Films that contain tin compared by surface energy, mean nearest-neighbour distance and density of states near the Fermi level

For 16 films that contain tin, we calculated the surface energy, mean nearest-neighbour distance and density of states near the Fermi level with PBEsol, using VASP. The results are collected in the table that follows.

| crystal | crystal structure | film | surface energy (J/m²) | mean nearest-neighbour distance (Å) | DOS within 0.2 eV of the Fermi level (states/eV per atom) |
|---|---|---|---|---|---|
| In5Sn(010) | C2/m | 5.1 Å | 0.49 | 3.0160 | 0.481 |
| Mg3Sn(0001) | P6_3/mmc | 10.3 Å | 0.54 | 3.0941 | 0.366 |
| InAu2SnBi2(11-20) | R3m | 9.4 Å | 0.55 | 2.8642 | 0.515 |
| In3AuSn(010) | Cm | 7.0 Å | 0.57 | 2.9167 | 0.410 |
| AuSn4(001) | Ccce | 13.1 Å | 0.62 | 2.7745 | 0.466 |
| PdSn4(110) | Ccce | 8.6 Å | 0.67 | 2.6904 | 0.449 |
| Ag3Sn(0001) | P6_3/mmc | 9.5 Å | 0.74 | 2.8954 | 0.295 |
| HgPtSn(110) | half-Heusler | 9.1 Å | 0.83 | 2.7263 | 0.487 |
| Cu2AuSn(001) | Cmcm | 6.6 Å | 0.99 | 2.6782 | 0.384 |
| SnC(11-20) | P3m1 | 5.3 Å | 1.00 | 1.8817 | 0.420 |
| PtSn(11-20) | NiAs type | 4.1 Å | 1.05 | 2.6852 | 0.543 |
| VSnO4(100) | Cmmm | 9.7 Å | 1.20 | 1.9079 | 0.203 |
| NiCu2Sn(100) | Pmn2_1 | 4.3 Å | 1.24 | 2.5097 | 0.608 |
| Ag2Pd3Sn(010) | C2/m | 6.2 Å | 1.34 | 2.7161 | 0.438 |
| CoSn(10-10) | P6/mmm | 16.6 Å | 1.42 | 2.5290 | 0.705 |
| Zr2SnC(11-20) | P6_3/mmc | 6.7 Å | 2.15 | 2.3815 | 0.687 |

The highest surface energy belongs to Zr2SnC(11-20) (2.15 J/m²), while In5Sn(010) has the lowest (0.49 J/m²). As a rule of thumb, the surface energy runs against the mean nearest-neighbour distance here. A crystal whose mean nearest-neighbour distance is larger mostly has a surface energy that is lower.

One exception is Ag2Pd3Sn(010). Its mean nearest-neighbour distance of 2.7161 Å is larger than the 1.8817 Å of SnC(11-20), but its surface energy, at 1.34 J/m², is higher than that of SnC(11-20), at 1.00 J/m². CoSn(10-10) and VSnO4(100) also go against the trend. Although CoSn(10-10) has the larger mean nearest-neighbour distance of the two (2.5290 Å versus 1.9079 Å), the surface energy of CoSn(10-10) is higher: 1.42 J/m², compared with 1.20 J/m² for VSnO4(100). Although PdSn4(110) and Ag2Pd3Sn(010) share almost the same mean nearest-neighbour distance, 2.6904 Å and 2.7161 Å, the surface energy of PdSn4(110) is 0.67 J/m² and that of Ag2Pd3Sn(010) is 1.34 J/m². If we separate the 3 crystals that contain indium from the rest, the mean surface energy comes to 0.54 J/m² for that group and 1.06 J/m² for the others.